Table: density of states near the Fermi level and formation energy of crystals that contain barium

The table lists density of states near the Fermi level and formation energy for 6 crystals that contain barium. All values were calculated with PBE in Quantum ESPRESSO 7.5.

```
crystal      structure  DOS within 0.2 eV of the Fermi level (states/eV per atom)  formation energy (eV/atom)
Ba2Ir2N3F3        Fmm2                                                       0.38                      -1.292
Ba3NiP2O        P4/mmm                                                       0.65                      -1.076
BaSn              Cmcm                                                       0.40                      -0.716
BaNiCuSb2        I-4m2                                                       0.43                      -0.466
Ba3Al3SiGe2        R32                                                       0.56                      -0.454
BaV2C2            P4mm                                                       0.76                      -0.134
```

Compare density of states near the Fermi level and formation energy. In most cases, the crystal with the higher density of states near the Fermi level also has the higher formation energy. Ba3NiP2O and BaNiCuSb2 are one exception. The density of states near the Fermi level of Ba3NiP2O is higher (0.65 states/eV per atom against 0.43 states/eV per atom). But its formation energy is lower (-1.076 eV/atom against -0.466 eV/atom). The highest formation energy in the table belongs to BaV2C2. The lowest belongs to Ba2Ir2N3F3.